Calculations with rVV10 in the unnamed code were carried out for 8 crystals of space group P3m1 that contain tellurium. The resulting lattice parameter a, maximum zone-centre phonon frequency without LO shift and minimum direct gap are summarized in the table.

| crystal | a (Å) | max. phonon at Γ, no LO shift (cm⁻¹) | minimum direct gap (eV) |
|---|---|---|---|
| HgPbTe2 | 4.679 | 127.3 | 0.36 |
| ZnPbTe2 | 4.421 | 165.2 | 1.20 |
| GeBi2Sb2Te7 | 4.418 | 153.6 | 0.26 |
| SbTeI | 4.345 | 166.9 | 0.73 |
| YGe2SbTe5 | 4.321 | 179.4 | 0.56 |
| Mo4Te7Se | 3.567 | 292.9 | 0.55 |
| W4Te7Se | 3.565 | 255.5 | 0.56 |
| W2TeSe3 | 3.411 | 282.9 | 1.02 |

The largest lattice parameter a in the table is found for HgPbTe2 (4.679 Å), and the smallest lattice parameter a for W2TeSe3 (3.411 Å). An inverse relation between lattice parameter a and maximum zone-centre phonon frequency without LO shift is seen: the crystals with a larger lattice parameter a mostly show a lower maximum zone-centre phonon frequency without LO shift. Counter to the trend, ZnPbTe2 shows a maximum zone-centre phonon frequency without LO shift of 165.2 cm⁻¹, which is higher than the 153.6 cm⁻¹ found for GeBi2Sb2Te7, even though ZnPbTe2 has the larger lattice parameter a (4.421 Å against 4.418 Å). Averaged over the 3 crystals that contain selenium, the lattice parameter a is 3.514 Å. For the other crystals, the average is 4.437 Å.